The basal-plane product of resistivity and mean free path and Drude plasma energy given below for 9 crystals of two elements were obtained from r2SCAN calculations performed with VASP. Prior to these calculations, the geometries were optimised with PBE. The mean atomic mass requires no calculation, being determined by the composition of each crystal.

```
crystal  structure  basal-plane product of resistivity and mean free path (×10⁻¹⁶ Ω m²)  mean atomic mass (u)  Drude plasma energy (eV)
NiRh        P4/mmm                                                                4.375                 80.80                     7.191
WC         WC type                                                               27.713                 97.93                     3.063
PdRu          R-3m                                                                5.056                103.75                     7.439
WSi        WC type                                                               22.361                105.96                     3.759
AgPd        P4/mmm                                                                8.859                107.15                     6.741
InSn        P4/mmm                                                                7.002                116.76                    10.102
AuPd        P4/mmm                                                                8.898                151.69                     6.338
AgAu        P4/mmm                                                                8.587                152.42                     8.731
PtIr        P4/mmm                                                                4.315                193.65                     8.471
```

- In most cases, a crystal whose Drude plasma energy is higher has a basal-plane product of resistivity and mean free path that is smaller.
- AgAu and NiRh provide a counterexample. The Drude plasma energy of AgAu is higher (8.731 eV against 7.191 eV), but the basal-plane product of resistivity and mean free path of AgAu is larger (8.587 ×10⁻¹⁶ Ω m² against 4.375 ×10⁻¹⁶ Ω m²).
- InSn and PtIr also run counter to the trend: although the Drude plasma energy of InSn is higher (10.102 eV compared with 8.471 eV), its basal-plane product of resistivity and mean free path, at 7.002 ×10⁻¹⁶ Ω m², is larger than that of PtIr, at 4.315 ×10⁻¹⁶ Ω m².